Shear modulus, transverse speed of sound and lattice parameter a of crystals with the cubic perovskite structure

Below are the shear modulus, transverse speed of sound and lattice parameter a of 12 crystals with the cubic perovskite structure. The values come from r2SCAN calculations done in VASP, not from measurement.

```
crystal  shear modulus (GPa)  transverse speed of sound (km/s)  a (Å)
NaSbO3                   122                               4.8   3.90
SrFeO3                   105                               4.3   3.83
SrSnO3                   102                               4.0   4.06
SrMoO3                    90                               3.8   3.98
BaRuO3                    95                               3.6   4.03
RbBiO3                    80                               3.3   4.27
BaWO3                    100                               3.3   4.05
LuCuO3                    94                               3.2   3.73
BaPbO3                    71                               2.9   4.32
TlBiO3                    64                               2.5   4.26
CaTlF3                    27                               2.2   4.45
CsGeI3                    13                               1.7   5.93
```

The lattice parameter a ranges from 3.73 Å for LuCuO3 to 5.93 Å for CsGeI3. As a rule, the shear modulus tends to be lower where the lattice parameter a is larger. Compare SrSnO3 and SrMoO3: SrSnO3 has a larger lattice parameter a, 4.06 Å against 3.98 Å, and still its shear modulus of 102 GPa is higher than the 90 GPa of SrMoO3.